This record gives calculated Young's modulus, transverse speed of sound and density for 9 crystals that contain sulfur. The calculations were run in Quantum ESPRESSO with PBEsol.

| crystal | structure | Young's modulus (GPa) | transverse speed of sound (km/s) | density (g/cm³) |
|---|---|---|---|---|
| BeS | wurtzite | 159.73 | 5.2 | 2.407 |
| Na3YIn2S6 | C2/m | 73.31 | 2.8 | 3.776 |
| Sr4S3O | Pm-3m | 93.39 | 3.1 | 3.909 |
| NaInS2 | R-3m | 77.18 | 2.8 | 4.045 |
| MgZnHgS3 | P3m1 | 53.55 | 2.0 | 4.802 |
| Cd4Se3S | P3m1 | 42.08 | 1.7 | 5.449 |
| CdHgS2 | P3m1 | 44.78 | 1.6 | 6.228 |
| CdHgS2 | R3m | 45.06 | 1.6 | 6.228 |
| ZnHg3S4 | P-43m | 51.52 | 1.6 | 6.960 |

The upper end of the density range was 6.960 g/cm³, for ZnHg3S4. The lower end was 2.407 g/cm³, for BeS. As a rule, where the transverse speed of sound was higher, the density was lower. Sr4S3O and Na3YIn2S6 went against this trend. Sr4S3O had the higher transverse speed of sound of the two (3.1 km/s against 2.8 km/s), yet its density was higher: 3.909 g/cm³ against 3.776 g/cm³.